Films that contain vanadium: density of states near the Fermi level, net spin moment per atom and work function

We take 7 films that contain vanadium and compare their density of states near the Fermi level, net spin moment per atom and work function, calculated with r2SCAN using the unnamed plane-wave code. The atoms sit where a prior PBEsol relaxation put them.

| crystal | crystal structure | film | DOS within 0.2 eV of the Fermi level (states/eV per atom) | net moment per atom (μB) | work function (eV) |
|---|---|---|---|---|---|
| SrCaVO4(001) | – | 13 Å, Ca at the surface | 0.411 | 0.14 | 2.8 |
| HfVSe4(001) | P2_1/c | 11.9 Å | 0.384 | 0.17 | 5.4 |
| Sr2VO4(001) | I4/mmm | 6.3 Å | 0.380 | 0.14 | 2.0 |
| V5Se2O8(100) | – | 11 Å, Se at the surface | 0.358 | 0.38 | 5.4 |
| VO2(100) | rutile | 11.3 Å | 0.328 | 0.33 | 6.0 |
| V2SeO3(100) | – | 9 Å, Se at the surface | 0.314 | 0.39 | 5.4 |
| Nb2VWO8(010) | Cmm2 | 3.4 Å | 0.194 | 0.16 | 4.8 |

A larger work function usually comes with a larger net spin moment per atom here, with some exceptions. Take VO2(100) and V2SeO3(100): the work function is larger for VO2(100) (6.0 eV against 5.4 eV), but the net spin moment per atom is smaller (0.33 μB against 0.39 μB). Averaged over the 3 crystals that contain selenium, the net spin moment per atom is 0.31 μB, against 0.19 μB for the rest.